## Mean nearest-neighbour distance, formation energy and density for a set of crystals that contain titanium

Using VASP with r2SCAN, we obtained the mean nearest-neighbour distance, formation energy and density of 7 crystals that contain titanium, listed below. We list the mean atomic mass for reference. It follows from the formula.

```
crystal       structure  mean nearest-neighbour distance (Å)  formation energy (eV/atom)  mean atomic mass (u)  density (g/cm³)
La2TiPbO6        P4/mmm                                 2.16                     −2.6086                 62.89             7.24
TiNbW2O8           Pmmm                                 1.98                     −2.4887                 53.04             7.88
TiRuSb2O6          C2/m                                 2.00                     −1.4965                 48.85             6.32
Ti2MoN3            Immm                                 2.10                     −1.4197                 38.95             6.66
Ti4Co7Si3Ge3        R3m                                 2.38                     −0.5689                 53.30             7.09
TiAl             P4/mmm                                 2.81                     −0.4515                 37.42             3.87
TiTa2WSi4Ge4       C222                                 2.55                     −0.2192                 83.04             9.17
```

As a general tendency, the formation energy is higher in crystals whose mean nearest-neighbour distance is larger. La2TiPbO6 and TiRuSb2O6 go against this trend: La2TiPbO6 has the larger mean nearest-neighbour distance of the two (2.16 Å against 2.00 Å), yet its formation energy is lower (−2.6086 eV/atom against −1.4965 eV/atom). For the 3 crystals that contain oxygen, the formation energy averages −2.1979 eV/atom. The other crystals average −0.6648 eV/atom.